We calculated density of states near the Fermi level, volume per atom and lattice parameter c for 13 crystals of the WC type. The method was PBE+rVV10L. The program was VASP 6.6.1. The results are listed below. Unlike the other columns, the mean atomic mass needs no calculation. It is fixed by the formula.

| crystal | DOS within 0.2 eV of the Fermi level (states/eV per atom) | volume per atom (Å³) | c (Å) | mean atomic mass (u) |
|---|---|---|---|---|
| InAu | 0.40 | 22.978 | 3.5374 | 156 |
| NbP | 0.25 | 15.896 | 3.3399 | 62 |
| NbN | 0.11 | 10.857 | 2.8764 | 53 |
| MoN | 0.56 | 10.124 | 2.8483 | 55 |
| LiRh | 0.79 | 13.220 | 4.3366 | 55 |
| NbC | 0.83 | 11.552 | 2.8708 | 52 |
| AuPt | 0.52 | 16.534 | 4.8388 | 196 |
| InAg | 0.30 | 20.809 | 4.6598 | 111 |
| InNi | 0.62 | 16.408 | 3.9713 | 87 |
| MoC | 0.21 | 10.336 | 2.8208 | 54 |
| VC | 0.68 | 9.289 | 2.6722 | 31 |
| WC | 0.15 | 10.458 | 2.8438 | 98 |
| InCu | 0.33 | 18.021 | 4.1649 | 89 |

Crystals with a larger volume per atom mostly have a larger lattice parameter c as well. InAu and LiRh run against this tendency. The volume per atom of InAu is larger, at 22.978 Å³ against 13.220 Å³. Yet its lattice parameter c is smaller, at 3.5374 Å against 4.3366 Å. The series InCu 18.021 Å³, InAg 20.809 Å³, InAu 22.978 Å³ replaces one element by the next one down its group. Each step raises the volume per atom. The mean volume per atom is 19.554 Å³ for the 4 crystals that contain indium. For the remaining crystals it is 12.030 Å³.